This table gathers density of states near the Fermi level, band gap and lattice parameter a for 8 crystals of space group P-31m that contain oxygen. All of them came from PBEsol calculations run in VASP.

| crystal | DOS within 0.2 eV of the Fermi level (states/eV per atom) | band gap (eV) | a (Å) |
|---|---|---|---|
| CdBi2O6 | 0.33 | 0.0 | 5.5585 |
| PtAs2O6 | 0.36 | 0.0 | 4.9422 |
| PdAs2O6 | 0.43 | 0.0 | 4.8811 |
| Sn6O | 0.54 | 0.0 | 5.9811 |
| LiInPb2O6 | 0.62 | 0.0 | 5.4624 |
| MgW2O6 | 0.69 | 0.0 | 4.9567 |
| Ti6O | 0.75 | 0.0 | 5.0504 |
| Mo6O | 0.88 | 0.0 | 4.9700 |

No crystal in the table exceeded the lattice parameter a of Sn6O, which came to 5.9811 Å, and none fell below the 4.8811 Å of PdAs2O6. There was no obvious pattern connecting the density of states near the Fermi level to the lattice parameter a in this set.